A table of crystals that contain phosphorus and their formation energy, volume per atom and Fermi velocity

We calculated the formation energy, volume per atom and Fermi velocity of 7 crystals that contain phosphorus. The method was r2SCAN+rVV10, and the program was the unnamed code. The results fill the table below. One column needs no calculation. The mean atomic mass comes straight from the formula.

| crystal | mean atomic mass (u) | formation energy (eV/atom) | volume per atom (Å³) | mean Fermi velocity (×10⁵ m/s) |
|---|---|---|---|---|
| Ta2BP (R-3m) | 100.92 | −0.720 | 14.03 | 4.755 |
| TaNbP2 (P-6m2) | 83.95 | −1.079 | 15.80 | 4.203 |
| In2PN (P-3m1) | 68.66 | 0.301 | 16.57 | 7.442 |
| CdSiP2 (P3m1) | 50.61 | −0.034 | 21.48 | 3.404 |
| Ga2PN (P-3m1) | 46.11 | 0.276 | 12.90 | 9.467 |
| ZnSiP2 (P3m1) | 38.85 | −0.244 | 18.95 | 3.388 |
| Al2PN (P-3m1) | 24.74 | −0.347 | 11.61 | 10.492 |

As a rule, the volume per atom goes down as the Fermi velocity goes up. It is a tendency, not a law. Not every crystal fits. In2PN has a higher Fermi velocity than Ta2BP, 7.442 ×10⁵ m/s against 4.755 ×10⁵ m/s. Yet its volume per atom is larger, 16.57 Å³ against 14.03 Å³. Look at Al2PN 10.492 ×10⁵ m/s, Ga2PN 9.467 ×10⁵ m/s, In2PN 7.442 ×10⁵ m/s. Only one element changes, down a single group, and the Fermi velocity goes down every time.